Table of ionisation energy and minimum direct gap for films with (11-20) faces

Below are 6 films with (11-20) faces with their ionisation energy and minimum direct gap. The values come from calculations with PBEsol+D3, run in SIESTA. Relaxation of the structures was done earlier, with r2SCAN.

```
crystal            crystal structure    film  ionisation energy (eV)  minimum direct gap (eV)
GaInAs2(11-20)                   R3m   8.3 Å                    4.93                      1.2
Zn3Hg2SeS4(11-20)                R3m   5.9 Å                    5.99                      2.0
MgCdAsCl(11-20)                 P3m1   4.4 Å                    5.35                      1.6
KBrO3(11-20)                     R3m  14.8 Å                    6.38                      3.9
In2AsP(11-20)                    R3m   8.5 Å                    5.04                      1.2
Mg2Cd3Te5(11-20)                 R3m   6.9 Å                    5.46                      2.0
```

The largest value of the ionisation energy is 6.38 eV, for KBrO3(11-20). The smallest is 4.93 eV, for GaInAs2(11-20). The ionisation energy and the minimum direct gap tend to rise together. A higher ionisation energy mostly goes with a larger minimum direct gap. Mean ionisation energy of the 3 crystals that contain arsenic: 5.11 eV. Mean ionisation energy of the others: 5.94 eV.